Exercise: comparing work function, surface energy and density of states near the Fermi level across films with (001) faces

The table below lists the work function, surface energy and density of states near the Fermi level of 10 films with (001) faces, all calculated with r2SCAN in VASP.

| crystal | crystal structure | film | work function (eV) | surface energy (J/m²) | DOS within 0.2 eV of the Fermi level (states/eV per atom) |
|---|---|---|---|---|---|
| Ti3CN2(001) | I4/mmm | 6.4 Å | 2.87 | 1.35 | 0.313 |
| Ti2NbN3(001) | I4/mmm | 6.4 Å | 2.97 | 1.56 | 0.328 |
| Ti2VN3(001) | I4/mmm | 18.8 Å | 3.03 | 1.18 | 0.509 |
| VC(001) | rock salt | 10.3 Å | 4.23 | 1.38 | 0.559 |
| Cu(001) | fcc | 8.9 Å | 4.44 | 1.71 | 0.302 |
| AlPt(001) | P2_13 | 12.2 Å | 4.51 | 1.55 | 0.223 |
| V3Cu2(001) | I4/mmm | 13.7 Å | 4.58 | 2.24 | 0.880 |
| TiSiGe(001) | P2/c | 6.3 Å | 4.72 | 1.56 | 0.449 |
| Rh(001) | fcc | 5.7 Å | 4.93 | 2.57 | 1.479 |
| MgCu4P2(001) | P4_2/mnm | 5.6 Å | 5.06 | 1.03 | 0.261 |

Plotting surface energy against work function for this table would show a scatter without a clear trend. Splitting the table helps here. The 3 crystals that contain nitrogen average 2.96 eV in work function, while the rest average 4.64 eV.